For 9 crystals that contain sulfur, we calculated the volume per atom and formation energy with SevenNet-l3i5, using SevenNet. The results are given below.

| crystal | structure | volume per atom (Å³) | formation energy (eV/atom) |
|---|---|---|---|
| Hf2TeSO10 | Pmc2_1 | 17.7 | -2.0503 |
| GaCuS2 | P3m1 | 19.3 | -0.5032 |
| Sn4SeS3 | C2/m | 25.6 | -0.4122 |
| Ag4Sb4Se7S | R3m | 23.9 | -0.1817 |
| CdSn4S5 | I4/mmm | 24.5 | -0.4343 |
| Li4TiS3O | Cmc2_1 | 16.9 | -1.5496 |
| Sn2SN2 | Immm | 17.5 | 0.1240 |
| KInS2 | R-3m | 24.6 | -0.9162 |
| MgHgS2 | P-4m2 | 25.0 | -0.7555 |

The formation energy is highest for Sn2SN2 (0.1240 eV/atom) and lowest for Hf2TeSO10 (-2.0503 eV/atom). Ordering the crystals by volume per atom does not produce a recognizable trend in the formation energy. Although their volume per atom is almost equal, at 17.7 Å³ for Hf2TeSO10 and 17.5 Å³ for Sn2SN2, the two differ clearly in formation energy: -2.0503 eV/atom against 0.1240 eV/atom.

These calculations do not establish that every listed crystal can be made. Some are known only on paper.